### Single layers that contain oxygen: calculated electron affinity, minimum direct gap and ionisation energy

For 6 single layers that contain oxygen we calculated the electron affinity, minimum direct gap and ionisation energy with HSE06@PBE, using GPAW. The results are collected in the table below. The structures used here were first relaxed with r2SCAN+D3(BJ). The tabulated values were then calculated on those fixed structures.

| crystal | electron affinity (eV) | minimum direct gap (eV) | ionisation energy (eV) |
|---|---|---|---|
| AgNO2 | 4.7 | 3.3 | 7.288 |
| SnO | 2.6 | 3.7 | 6.034 |
| SbPO4 | 1.7 | 6.1 | 7.622 |
| ZrMo2O8 | 4.9 | 5.2 | 9.988 |
| NbI2O | 3.8 | 1.9 | 5.509 |
| PtO2 | 4.8 | 3.8 | 8.108 |

The largest minimum direct gap in the table belongs to SbPO4, and the smallest minimum direct gap belongs to NbI2O. Sorting by ionisation energy and by minimum direct gap gives broadly similar orders, since crystals with a higher ionisation energy tend to have a larger minimum direct gap. A counterexample: AgNO2 (ionisation energy 7.288 eV, minimum direct gap 3.3 eV) and SnO (ionisation energy 6.034 eV, minimum direct gap 3.7 eV). The ionisation energy of AgNO2 is higher, yet its minimum direct gap is smaller.